The table lists the mean nearest-neighbour distances of 16 crystals of space group R-3m, calculated with EAM in LAMMPS. Unlike the other columns, the mean atomic mass was derived from the formula rather than calculated.

\begin{tabular}{lrr}
\hline
crystal & mean nearest-neighbour distance (Å) & mean atomic mass (u) \\
\hline
PtW & 2.8160 & 189 \\
CuAu4 & 2.7660 & 170 \\
Ag4Au & 2.8738 & 126 \\
Pd4Mo & 2.7577 & 104 \\
AgMo & 2.8703 & 102 \\
TaCo3 & 2.5617 & 89 \\
Co3Pd2 & 2.5834 & 78 \\
CoNi6Pt & 2.4082 & 76 \\
Co3Pd & 2.5238 & 71 \\
Co2Ni4Pd & 2.4980 & 66 \\
Ni2Cu5 & 2.5294 & 62 \\
Fe4Ni3 & 2.5158 & 57 \\
Al3Ni2 & 2.5021 & 40 \\
Ti2Al3 & 2.8873 & 35 \\
Al7Cu & 2.7834 & 32 \\
TiAl4 & 2.8356 & 31 \\
\hline
\end{tabular}

The mean nearest-neighbour distance and the mean atomic mass did not follow each other in any evident way. The largest mean nearest-neighbour distance in the table was found for Ti2Al3, at 2.8873 Å, and the smallest for CoNi6Pt, at 2.4082 Å.